# Table of maximum gap near the Fermi level and maximum atomic spin moment for point defects in crystals that contain oxygen

The table lists maximum gap near the Fermi level and maximum atomic spin moment for 8 point defects in crystals that contain oxygen, calculated with optB88-vdW in SIESTA. The structures used here were relaxed with PBE in advance.

```
crystal	crystal structure	defect	max. gap near the Fermi level (eV)	max. spin moment of an atom (μB)
GeO2	P4_2/mnm	N-doped, cell of 24 atoms	0.696	0.726
Li2MgMn3O8	R-3m	Mg-on-Mn antisite, cell of 56 atoms	0.753	2.731
PbTiO3	P4mm	N-doped, cell of 30 atoms	1.364	0.574
ZrHfO4	P-4m2	N-doped, cell of 24 atoms	2.728	0.549
LiTaO3	R3c	Li-on-Ta antisite, cell of 40 atoms	2.788	0.863
BaCuB2O5	C2	O interstitial, cell of 28 atoms	3.136	0.421
Zr3HfO8	P-4m2	Hf vacancy, cell of 47 atoms	3.306	0.676
Sc2TaNbO8	P2	Sc vacancy (site 2 of 2), cell of 23 atoms	3.344	0.899
```

At 3.344 eV, the maximum gap near the Fermi level of the Sc vacancy in Sc2TaNbO8 is the largest maximum gap near the Fermi level in the table. At 0.696 eV, that of N-doped GeO2 is the smallest maximum gap near the Fermi level. These entries show no clear dependence of the maximum gap near the Fermi level on the maximum atomic spin moment.